For each of 11 crystals of space group Imm2, the table shows the density, band gap, formation energy and volume per atom. These figures were computed with r2SCAN, using VASP 6.6.1.

<table>
<tr><th>crystal</th><th>density (g/cm³)</th><th>band gap (eV)</th><th>formation energy (eV/atom)</th><th>volume per atom (Å³)</th></tr>
<tr><td>Hg3Pb2Te4Se</td><td>7.219</td><td>0.8</td><td>-0.25</td><td>36.9</td></tr>
<tr><td>Cd3TeSeS</td><td>5.373</td><td>0.9</td><td>-0.68</td><td>29.7</td></tr>
<tr><td>Ga2BAs2P</td><td>4.935</td><td>0.6</td><td>-0.25</td><td>18.6</td></tr>
<tr><td>TiTaVSi3</td><td>6.315</td><td>0.0</td><td>-0.16</td><td>16.0</td></tr>
<tr><td>MgZnCd2Se4</td><td>4.916</td><td>1.6</td><td>-0.94</td><td>26.6</td></tr>
<tr><td>TiAu7Pt</td><td>17.401</td><td>0.0</td><td>-0.14</td><td>17.2</td></tr>
<tr><td>HfTi2WO8</td><td>7.226</td><td>0.0</td><td>-3.11</td><td>11.2</td></tr>
<tr><td>CoNiIrSi6</td><td>6.540</td><td>0.0</td><td>-0.46</td><td>13.5</td></tr>
<tr><td>Bi3N5</td><td>9.618</td><td>0.0</td><td>1.28</td><td>15.0</td></tr>
<tr><td>TaMoN2</td><td>12.084</td><td>0.0</td><td>-0.92</td><td>10.5</td></tr>
<tr><td>TaNbAs2</td><td>10.061</td><td>0.0</td><td>-0.72</td><td>17.5</td></tr>
</table>

At one end of the volume per atom column stands Hg3Pb2Te4Se with 36.9 Å³. At the other end stands TaMoN2 with 10.5 Å³. As a rule here, the volume per atom is larger in crystals whose band gap is larger. Compare MgZnCd2Se4 with Hg3Pb2Te4Se. With 1.6 eV against 0.8 eV, MgZnCd2Se4 has the larger band gap. Its volume per atom, however, is smaller, at 26.6 Å³ against 36.9 Å³. Splitting the table helps here. The 3 crystals that contain selenium have a mean volume per atom of 31.1 Å³, the others one of 14.9 Å³.